**Table of calculated maximum shift of a host atom, defect formation energy and outward shift of the neighbours for point defects in crystals that contain silicon**

All values of maximum shift of a host atom, defect formation energy and outward shift of the neighbours in the table refer to 13 point defects in crystals that contain silicon and were computed with SevenNet 0.13.0 at the SevenNet-0+D3(BJ) level.

```
crystal    crystal structure                                                                defect  max. shift of a host atom (Å)  defect formation energy (eV)  mean outward shift of neighbours (Å)
Si7Ge8Sn               F-43m                     Ge-on-Si antisite (site 1 of 2), cell of 32 atoms                           0.04                         −0.02                                 0.035
Si3GeO8                 Cmmm                     Ge-on-Si antisite (site 1 of 2), cell of 48 atoms                           0.08                          3.26                                 0.071
SiC                   P6_3mc                            Si vacancy (site 1 of 3), cell of 47 atoms                           0.12                          8.36                                 0.105
ZnSiO3                  Imm2                             O vacancy (site 3 of 4), cell of 29 atoms                           0.15                          6.59                                 0.102
SiO2                P4_2/mnm  O vacancy, +1.2% biaxial strain in the (001) plane, cell of 23 atoms                           0.18                          3.19                                −0.035
Si2N2O                Cmc2_1                                          Si vacancy, cell of 29 atoms                           0.22                         12.84                                 0.081
ZrSiC2                  P3m1                     Zr-on-Si antisite (site 1 of 3), cell of 36 atoms                           0.27                         −0.63                                 0.239
La2Si3O9              P6_3/m                             O vacancy (2-fold site), cell of 27 atoms                           0.36                          5.45                                −0.255
Si2GeO6                   C2                             O vacancy (site 3 of 3), cell of 35 atoms                           0.43                          4.55                                −0.302
Ca3SiO5                  R3m                             O vacancy (site 2 of 9), cell of 26 atoms                           0.45                          6.22                                −0.229
CaCdSi2O6               C2/c                             O vacancy (site 1 of 3), cell of 39 atoms                           0.53                          6.25                                −0.275
SnSiO4                    P2                             O vacancy (site 4 of 6), cell of 35 atoms                           1.72                          2.84                                −0.177
Lu2Si2O7            P4_12_12                                          Si vacancy, cell of 43 atoms                           1.74                         12.18                                −0.361
```

Across the table, the maximum shift of a host atom generally runs opposite to the outward shift of the neighbours: where the outward shift of the neighbours is larger, the maximum shift of a host atom is usually smaller. This trend does not hold for every pair, however. Of the Zr-on-Si antisite in ZrSiC2 and the Ge-on-Si antisite in Si7Ge8Sn, the Zr-on-Si antisite in ZrSiC2 has the larger outward shift of the neighbours (0.239 Å against 0.035 Å), yet its maximum shift of a host atom (0.27 Å) is larger than that of the Ge-on-Si antisite in Si7Ge8Sn (0.04 Å). Of all entries, the Zr-on-Si antisite in ZrSiC2 shows the largest outward shift of the neighbours, 0.239 Å, and the Si vacancy in Lu2Si2O7 the smallest, −0.361 Å. All defects are neutral, and their energies refer to atoms exchanged with the pure elements.